The following values of the mean nearest-neighbour distance and elastic constant C11 refer to 12 crystals of space group R3m and were obtained from MACE-MPA-0 calculations performed with MACE.

\begin{tabular}{lrr}
\hline
crystal & mean nearest-neighbour distance (Å) & C11 (GPa) \\
\hline
KNbS3 & 2.530 & 63.38 \\
SiGe3Sn6 & 2.656 & 68.29 \\
Al2In3Sb4P & 2.658 & 79.68 \\
Li4GaAu2Pb & 2.687 & 96.50 \\
Li4ZnIn2Co & 2.698 & 98.01 \\
Al8Sb4As3P & 2.496 & 104.41 \\
MgHfO3 & 2.007 & 203.43 \\
MgGeN2 & 1.898 & 238.58 \\
Al4Bi3AsO12 & 1.922 & 261.37 \\
Fe2Co2Ni & 2.494 & 270.37 \\
ZnGeN2 & 1.900 & 278.45 \\
CoNiPt2Si2 & 2.311 & 289.58 \\
\hline
\end{tabular}

The mean nearest-neighbour distance and the elastic constant C11 tend to move in opposite directions: where the mean nearest-neighbour distance is larger, the elastic constant C11 is mostly lower. One departure from this pattern concerns Li4ZnIn2Co and KNbS3. The mean nearest-neighbour distance of Li4ZnIn2Co is larger (2.698 Å against 2.530 Å), while its elastic constant C11 is higher (98.01 GPa against 63.38 GPa). With 289.58 GPa, CoNiPt2Si2 shows the highest elastic constant C11 of the set, while KNbS3, with 63.38 GPa, shows the lowest. For Al8Sb4As3P and Fe2Co2Ni the mean nearest-neighbour distance is nearly identical (2.496 Å and 2.494 Å), while the elastic constant C11 differs noticeably (104.41 GPa and 270.37 GPa).